### Crystals that contain magnesium and their band gap and effective electron mass

Below are 11 crystals that contain magnesium. The columns give their band gap and effective electron mass. These values come from mBJ calculations in VASP. A separate relaxation with r2SCAN gave the crystal structures. The mean atomic mass does not come from the calculations. The formula fixes it.

```
crystal,structure,mean atomic mass (u),band gap (eV),electron mass (mₑ)
MgZn2CdO4,C2,41.4,2.65,0.38
Mg3Zn5O8,Pm,33.0,3.10,0.40
MgZnAl4O8,F-43m,23.3,6.30,0.43
Mg2GaAgSe4,Pmn2_1,67.8,2.69,0.25
MgCr2O4,I4_1/amd,27.5,3.48,1.96
MgZnCd2O4,P1,47.3,2.24,0.35
KMgNiIO6,P312,34.5,3.96,1.34
Mg2Zn2SiGeS8,C2/m,38.3,0.81,0.46
LaMgScO4,I4mm,38.9,3.89,1.05
Mg2GaAgSe2S2,Pmn2_1,56.0,2.97,0.28
Mg2HfGeO6,R3,39.6,6.11,0.61
```

The effective electron mass mostly falls as the mean atomic mass grows. A few crystals may break this pattern. An exception: KMgNiIO6 has a mean atomic mass of 34.5 u, above the 23.3 u of MgZnAl4O8. Its effective electron mass, 1.34 mₑ, is larger than the 0.43 mₑ of MgZnAl4O8.